Computed minimum optical phonon frequency, formation energy and Debye temperature of crystals that contain nitrogen

The values below were calculated, not measured. They cover minimum optical phonon frequency, formation energy and Debye temperature for 7 crystals that contain nitrogen and were obtained with SevenNet-0 in SevenNet.

```json
[
  {"crystal": "CrW3C2N2", "structure": "Fmm2", "min. optical phonon at Γ (cm⁻¹)": 52.1, "formation energy (eV/atom)": -0.091, "elastic Debye temperature (K)": 374.9},
  {"crystal": "Hf2Nb2CrN5", "structure": "R3m", "min. optical phonon at Γ (cm⁻¹)": 55.6, "formation energy (eV/atom)": -1.172, "elastic Debye temperature (K)": 331.1},
  {"crystal": "YSc2Al2N5", "structure": "R3m", "min. optical phonon at Γ (cm⁻¹)": 81.2, "formation energy (eV/atom)": -1.484, "elastic Debye temperature (K)": 614.5},
  {"crystal": "Ta2NbN3", "structure": "P3", "min. optical phonon at Γ (cm⁻¹)": 90.5, "formation energy (eV/atom)": -0.956, "elastic Debye temperature (K)": 386.6},
  {"crystal": "Zr2Ti2VN5", "structure": "R-3m", "min. optical phonon at Γ (cm⁻¹)": 101.7, "formation energy (eV/atom)": -1.512, "elastic Debye temperature (K)": 592.4},
  {"crystal": "ZrHfTi4N6", "structure": "C2/m", "min. optical phonon at Γ (cm⁻¹)": 103.5, "formation energy (eV/atom)": -1.751, "elastic Debye temperature (K)": 606.8},
  {"crystal": "HfTi2N3", "structure": "P-3m1", "min. optical phonon at Γ (cm⁻¹)": 119.4, "formation energy (eV/atom)": -1.785, "elastic Debye temperature (K)": 567.7}
]
```

In most pairs of crystals, the one with the higher minimum optical phonon frequency had the lower formation energy. Against this tendency, Ta2NbN3 had a higher minimum optical phonon frequency than Hf2Nb2CrN5 (90.5 cm⁻¹ and 55.6 cm⁻¹) but a higher formation energy (-0.956 eV/atom and -1.172 eV/atom). The 3 crystals that contain titanium had a mean minimum optical phonon frequency of 108.2 cm⁻¹, the others one of 69.8 cm⁻¹. The calculations did not settle whether all of these crystals can be made, and some have never been made.